The table below lists maximum atomic spin moment and maximum gap near the Fermi level for 10 point defects in crystals that contain silicon, all calculated at the PBEsol level with ABINIT.

| crystal | crystal structure | defect | max. spin moment of an atom (μB) | max. gap near the Fermi level (eV) |
|---|---|---|---|---|
| Si2N2O | Cmc2_1 | Sb-doped, cell of 30 atoms | 0.2 | 2.3 |
| Zn2SiO4 | I-42d | In-doped, cell of 28 atoms | 0.1 | 2.1 |
| Si3GeO8 | C2/m | 6.25% N | 0.4 | 2.7 |
| HfSi3O8 | C2/m | 6.25% N | 0.4 | 2.6 |
| Mg2SiGeN4 | Pc | In-doped, cell of 32 atoms | 0.2 | 3.0 |
| Si5GeN8 | Pm | O-doped, cell of 28 atoms | 0.2 | 3.3 |
| Si3Ge3N8 | C2 | Ge vacancy (site 2 of 2), cell of 27 atoms | 0.3 | 2.1 |
| Si3N4 | I-43d | C-doped, cell of 28 atoms | 0.5 | 2.4 |
| SiO2 | rutile | 25% N | 0.7 | 3.6 |
| SiCO4 | C222_1 | B-doped, cell of 24 atoms | 0.2 | 6.3 |

At 0.7 μB, the maximum atomic spin moment of SiO2 with 25% N is the largest in the set, while In-doped Zn2SiO4 comes lowest with 0.1 μB. No clear connection between maximum atomic spin moment and maximum gap near the Fermi level appears in these results.